## Sheets that contain vanadium: calculated maximum atomic spin moment and work function

I ran PBEsol calculations in SIESTA for 8 sheets that contain vanadium and collected their maximum atomic spin moment and work function in the table below.

```json
[
  {"crystal": "VSbTe4", "max. spin moment of an atom (μB)": 1.281, "work function (eV)": 5.1},
  {"crystal": "VSbTe2Se2", "max. spin moment of an atom (μB)": 1.291, "work function (eV)": 5.1},
  {"crystal": "VBr3", "max. spin moment of an atom (μB)": 1.942, "work function (eV)": 5.3},
  {"crystal": "VSbSe4", "max. spin moment of an atom (μB)": 0.846, "work function (eV)": 5.4},
  {"crystal": "HfVSe4", "max. spin moment of an atom (μB)": 1.252, "work function (eV)": 5.5},
  {"crystal": "Hf2V2Se5S3", "max. spin moment of an atom (μB)": 1.233, "work function (eV)": 5.5},
  {"crystal": "VSnSe4", "max. spin moment of an atom (μB)": 1.037, "work function (eV)": 5.6},
  {"crystal": "VSeS", "max. spin moment of an atom (μB)": 1.000, "work function (eV)": 5.8}
]
```

No crystal in the table exceeds VBr3 in maximum atomic spin moment (1.942 μB), and none falls below VSbSe4 (0.846 μB). The data show an inverse link between work function and maximum atomic spin moment, although some crystals may not follow it. One exception is VSnSe4: its work function is larger than that of VSbSe4 (5.6 eV against 5.4 eV), yet its maximum atomic spin moment is larger (1.037 μB against 0.846 μB).